In the table below are the density and longitudinal speed of sound of 10 crystals with the cubic perovskite structure. These values were not taken from elsewhere but calculated by us with LAK in VASP 6.6.1.

```
crystal  density (g/cm³)  longitudinal speed of sound (km/s)
SrTiO3              4.97                               8.120
SrZrO3              5.17                               7.488
ZrGeO3              4.92                               7.286
ZrSnO3              5.82                               6.725
SrHfO3              7.42                               6.567
BaSnO3              6.98                               6.472
LiSrH3              2.91                               6.159
SnPbO3              9.02                               5.697
SrHfS3              4.86                               5.349
SrHfSe3             5.83                               4.336
```

We see no clear relation between the density and the longitudinal speed of sound in this table.